# Calculated ionisation energy and surface energy of films that contain gallium

Listed here are 20 films that contain gallium with their ionisation energy and surface energy, calculated at the PBEsol level using Quantum ESPRESSO.

| crystal | crystal structure | film | ionisation energy (eV) | surface energy (J/m²) |
|---|---|---|---|---|
| NbGaO4(110) | C2/m | 3.6 Å | 7.6 | 0.709 |
| GaAlP2(11-20) | P3m1 | 7.7 Å | 5.7 | 0.841 |
| Al2GaIn2P5(010) | Cm | 4.0 Å | 5.7 | 0.677 |
| GaP(110) | zinc blende | 3.8 Å | 5.6 | 0.705 |
| Al4GaP5(100) | I-4 | 17.3 Å | 5.6 | 1.555 |
| Al2GaN3(11-20) | P3m1 | 4.7 Å | 5.4 | 2.339 |
| GaBN2(11-20) | P3m1 | 7.2 Å | 5.3 | 0.719 |
| Al3Ga2Sb2As3(11-20) | R3m | 6.2 Å | 5.1 | 0.670 |
| Ga2SbAs(11-20) | R3m | 4.2 Å | 5.0 | 0.470 |
| AlGa2SbAs2(11-20) | P3m1 | 6.2 Å | 5.0 | 0.650 |
| AlGa2P2N(100) | Imm2 | 5.4 Å | 5.0 | 1.107 |
| GaAs(10-10) | wurtzite | 6.9 Å | 5.0 | 0.572 |
| AlGa2Sb2P(11-20) | P3m1 | 6.3 Å | 5.0 | 0.602 |
| Ga2In2As3P(010) | Cm | 10.3 Å | 5.0 | 0.561 |
| AlGa2In2As5(100) | Imm2 | 8.2 Å | 4.9 | 0.629 |
| Ga5Sb2As2P(11-20) | R3m | 8.2 Å | 4.8 | 0.556 |
| Al2GaInSb4(11-20) | R3m | 11.0 Å | 4.7 | 0.543 |
| GaIn2Sb3(11-20) | P3m1 | 6.8 Å | 4.6 | 0.476 |
| Ga2InSb2P(100) | I-4m2 | 8.5 Å | 4.5 | 0.490 |
| Ba3GaN3(0001) | P6_3/m | 14.2 Å | 2.9 | 0.418 |

At 2.339 J/m², the surface energy of Al2GaN3(11-20) is the highest in the set. The lowest surface energy belongs to Ba3GaN3(0001), with 0.418 J/m². Crystals with a higher ionisation energy mostly have a higher surface energy as well. The tendency does not hold for NbGaO4(110) and Al2GaN3(11-20). The ionisation energy is 7.6 eV for NbGaO4(110) and 5.4 eV for Al2GaN3(11-20), so it is higher for NbGaO4(110), whereas the surface energy of NbGaO4(110) (0.709 J/m²) is lower than that of Al2GaN3(11-20) (2.339 J/m²). Another case I found runs against the trend as well. For Al2GaIn2P5(010) the ionisation energy is 5.7 eV and for AlGa2P2N(100) it is 5.0 eV, so Al2GaIn2P5(010) has the higher ionisation energy. Even so, the surface energy of Al2GaIn2P5(010), 0.677 J/m², is lower than that of AlGa2P2N(100), 1.107 J/m². Al2GaN3(11-20) and GaBN2(11-20) are almost alike in ionisation energy, at 5.4 eV and 5.3 eV, while their surface energy differs clearly, being 2.339 J/m² for Al2GaN3(11-20) and 0.719 J/m² for GaBN2(11-20). Crystals that contain nitrogen, of which there are 4, average 1.146 J/m² in surface energy, while the others average 0.669 J/m².